### The ionisation energy, minimum direct gap and electron affinity of films with (010) faces

Calculations with HSE06@PBE in GPAW give the ionisation energy, minimum direct gap and electron affinity of the 8 films with (010) faces collected in the table. The geometries were not relaxed with the method used here but beforehand with PBEsol.

| crystal | crystal structure | film | ionisation energy (eV) | minimum direct gap (eV) | electron affinity (eV) |
|---|---|---|---|---|---|
| TaNO(010) | P2_1/c | 7.5 Å | 3.96 | 1.7 | 2.241 |
| Ge5Te3S2(010) | Cm | 8.0 Å | 4.98 | 1.3 | 3.793 |
| CsInSe3(010) | P2_1/c | 11.8 Å | 5.30 | 2.6 | 2.739 |
| Mg2Be4P3N(010) | Cm | 5.3 Å | 5.33 | 1.5 | 3.849 |
| AlGaIn2P4(010) | Cm | 6.0 Å | 5.98 | 1.8 | 4.197 |
| Mg4ZnO5(010) | Immm | 8.4 Å | 6.33 | 4.5 | 1.839 |
| ZnBeTeS(010) | Cm | 3.9 Å | 6.43 | 4.1 | 2.482 |
| PbCO3(010) | – | 8 Å, O at the surface | 7.96 | 5.1 | 2.835 |

The largest minimum direct gap in the table belongs to PbCO3(010), at 5.1 eV, and the smallest to Ge5Te3S2(010), at 1.3 eV. Crystals with a larger minimum direct gap mostly have a higher ionisation energy as well. An exception is TaNO(010): its minimum direct gap is larger than that of Ge5Te3S2(010) (1.7 eV against 1.3 eV), yet its ionisation energy is lower (3.96 eV against 4.98 eV). Among the crystals listed, 3 contain oxygen. Their minimum direct gap averages 3.8 eV, compared with 2.3 eV for the others.